For 9 crystals of space group I4/mmm, elastic constant C44, bulk modulus and volume per atom were calculated with PBEsol, using VASP. The results are tabulated below.

| crystal | C44 (GPa) | bulk modulus (GPa) | volume per atom (Å³) |
|---|---|---|---|
| YNi2B2C | 64 | 199.1 | 10.557 |
| Cu2CN2 | 18 | 118.0 | 11.894 |
| ScNi2Ge2 | 53 | 135.8 | 14.661 |
| NbMo2 | 87 | 248.6 | 15.995 |
| SrNi2Ge2 | 42 | 80.6 | 17.350 |
| K2Na2Br2O | 8 | 19.4 | 27.701 |
| Ba2HfSe2S2 | 19 | 59.3 | 27.791 |
| Pb5Se4S | 18 | 54.9 | 27.891 |
| Ba2Hg | 10 | 17.8 | 42.377 |

- The table shows volume per atom falling as bulk modulus rises. Crystals with a higher bulk modulus mostly have a smaller volume per atom.
- An exception: NbMo2 has a higher bulk modulus than Cu2CN2 (248.6 GPa, 118.0 GPa), while its volume per atom of 15.995 Å³ is larger than the 11.894 Å³ of Cu2CN2.
- Volume per atom ranges from 10.557 Å³ for YNi2B2C to 42.377 Å³ for Ba2Hg.
- For the 3 crystals that contain nickel, the mean volume per atom comes to 14.189 Å³. The other crystals give 25.608 Å³.